**Calculated band gaps of crystals of space group P3m1**

This exercise uses calculated data for 8 crystals of space group P3m1. The table gives band gaps, obtained with rSCAN in VASP. The geometries used here come from an earlier relaxation with PBEsol. The calculations do not produce the mean atomic mass. That value is fixed by the composition of each crystal.

```
crystal      band gap (eV)  mean atomic mass (u)
Si3GeO8              5.219                  23.7
Zn2Cd4Se3S3          1.230                  76.1
Al2InN3              0.936                  35.1
GaInAsP              0.727                  72.6
TaNbSi2C4            0.000                  47.3
ZrTiMoN3             0.000                  46.2
InPN2                0.000                  43.5
HfSi3Ge2C2           0.000                  54.0
```

Sorting by the mean atomic mass does not put the band gap in any clear order. The two quantities appear unrelated here.